## Calculated work function and density of states near the Fermi level of films with (11-20) faces

The table below lists the work function and density of states near the Fermi level of 12 films with (11-20) faces, as calculated with r2SCAN+SOC in the unnamed code. The geometries were not optimised in this step, having previously been relaxed with r2SCAN.

| crystal | crystal structure | film | work function (eV) | DOS within 0.2 eV of the Fermi level (states/eV per atom) |
|---|---|---|---|---|
| RuMo(11-20) | WC type | 6.8 Å | 4.13 | 1.12 |
| ThPb(11-20) | R-3m | 7.0 Å | 3.20 | 0.96 |
| Ta2N(11-20) | P-31m | 5.3 Å | 3.93 | 0.85 |
| ThCu2(11-20) | P6/mmm | 10.8 Å | 3.71 | 0.81 |
| V2Ru3Ge2(11-20) | R3m | 4.1 Å | 4.48 | 0.74 |
| TiSe(11-20) | NiAs type | 10.1 Å | 3.84 | 0.69 |
| Ti2GaC(11-20) | P6_3/mmc | 4.6 Å | 3.66 | 0.68 |
| Sc2BiP(11-20) | P6_3/mmc | 9.4 Å | 4.02 | 0.58 |
| Al4CuPt(11-20) | R-3m | 4.1 Å | 4.52 | 0.54 |
| MoB2(11-20) | P6/mmm | 10.6 Å | 5.30 | 0.48 |
| SrPt2Si(11-20) | P6_222 | 4.1 Å | 3.08 | 0.36 |
| ZrTa2C3(11-20) | P-3m1 | 9.6 Å | 3.63 | 0.34 |

At the extremes of the table are MoB2(11-20), whose work function of 5.30 eV is the largest work function listed, and SrPt2Si(11-20), whose work function of 3.08 eV is the smallest work function. Comparing the work function with the density of states near the Fermi level across the table reveals no consistent pattern.